### Table of densities for crystals of space group P4_2/mnm

Below are the densities of 20 crystals of space group P4_2/mnm. These were computed, not measured. We used PET-OMAD-S as run in UPET. The mean atomic mass came from the formula alone, not from the calculations.

```
crystal	density (g/cm³)	mean atomic mass (u)
MgS	2.0	28
BeO	2.9	13
AlN	3.1	20
SiO2	4.2	20
V2MoS6	4.3	43
ZnF2	4.9	34
ZnSe	5.1	72
TiSe2	5.2	69
CuO	5.7	40
GaN	5.8	42
GeO2	6.1	35
CdO	6.3	64
HgS	7.3	116
Ga3Ru	7.4	78
WS2	7.6	83
In3Co	8.3	101
In3Ru	8.4	111
HfO2	9.4	70
Ta	16.7	181
Ir	22.4	192
```

A higher mean atomic mass generally went with a higher density. This was a tendency, not a strict rule. An exception appeared with HgS. Its mean atomic mass of 116 u exceeded the 70 u of HfO2. Its density of 7.3 g/cm³ was nonetheless lower than that of HfO2, which was 9.4 g/cm³. Why was HgS less dense than HfO2 despite its heavier atoms? Its atoms took up more room, 26.601 Å³ against 12.375 Å³. Density is mean atomic mass divided by volume per atom, so the volume settled it. The density ranged from 2.0 g/cm³ for MgS to 22.4 g/cm³ for Ir.